### Mean nearest-neighbour distance and surface energy of films that contain silver

I calculated the mean nearest-neighbour distance and surface energy of 10 films that contain silver with PBEsol in Quantum ESPRESSO, and the table below lists the results.

| crystal | crystal structure | film | mean nearest-neighbour distance (Å) | surface energy (J/m²) |
|---|---|---|---|---|
| Ti2CuAg(110) | P4mm | 4.5 Å | 2.53 | 1.86 |
| LiAg(110) | CsCl type | 8.8 Å | 2.68 | 0.74 |
| Li2Ag2BrCl3(11-20) | R3m | 3.8 Å | 2.37 | 0.12 |
| CoAgSi4(11-20) | R-3m | 5.7 Å | 2.29 | 1.24 |
| CaZnAg(001) | C2/m | 21.1 Å | 2.76 | 0.70 |
| GaAgO2(10-10) | R-3m | 3.5 Å | 1.95 | 1.73 |
| Ag3Pt(111) | Cu3Au type | 6.9 Å | 2.80 | 1.20 |
| Ag2O(111) | Pn-3m | 8.2 Å | 2.05 | 0.59 |
| ZnAl4Ag2Pd(010) | Amm2 | 4.5 Å | 2.57 | 1.25 |
| Ag2F(11-20) | CdI2 type | 4.4 Å | 2.40 | 0.86 |

Ti2CuAg(110) has the highest surface energy in the table, 1.86 J/m², and Li2Ag2BrCl3(11-20) the lowest, 0.12 J/m². There is no clear tendency linking the surface energy to the mean nearest-neighbour distance among these crystals. I note that Li2Ag2BrCl3(11-20) and Ag2F(11-20) share nearly the same mean nearest-neighbour distance (2.37 Å, 2.40 Å) but differ clearly in surface energy (0.12 J/m², 0.86 J/m²).